The table listed the formation energy, volume per atom and density of 11 crystals of space group Pmm2, calculated with MACE-MPA-0 in MACE.

| crystal | formation energy (eV/atom) | volume per atom (Å³) | density (g/cm³) |
|---|---|---|---|
| GaIn3P4 | -0.267 | 25.232 | 4.4 |
| KInSO | -1.149 | 24.707 | 3.4 |
| Al2In2AsP3 | -0.405 | 24.110 | 3.9 |
| ZrHfSn2O8 | -2.542 | 21.198 | 4.1 |
| Ti2Al3Rh | -0.556 | 15.389 | 5.0 |
| Hf2SN | -1.313 | 14.753 | 11.3 |
| Cu12Sn3Sb | 0.022 | 14.537 | 8.9 |
| Sr2ZrSnO6 | -2.846 | 14.344 | 5.6 |
| Al4Ni2RhIr | -0.830 | 12.897 | 8.4 |
| MnFe2CoNi8 | -0.088 | 11.266 | 8.5 |
| ZrTiTa2O8 | -2.944 | 10.884 | 8.0 |

No crystal in the table exceeded GaIn3P4 in volume per atom, which came to 25.232 Å³, and none fell below ZrTiTa2O8, at 10.884 Å³. A larger volume per atom mostly went together with a lower density. Compared with ZrTiTa2O8, Hf2SN had a larger volume per atom, 14.753 Å³ against 10.884 Å³, but a higher density, 11.3 g/cm³ against 8.0 g/cm³, contrary to the tendency. The higher density of Hf2SN compared with ZrTiTa2O8 came from the heavier atoms of Hf2SN, with a mean atomic mass of 100.76 u against 52.42 u. This outweighed its larger volume per atom. Although the volume per atom of Cu12Sn3Sb (14.537 Å³) was close to that of Sr2ZrSnO6 (14.344 Å³), the density differed markedly between them, 8.9 g/cm³ against 5.6 g/cm³.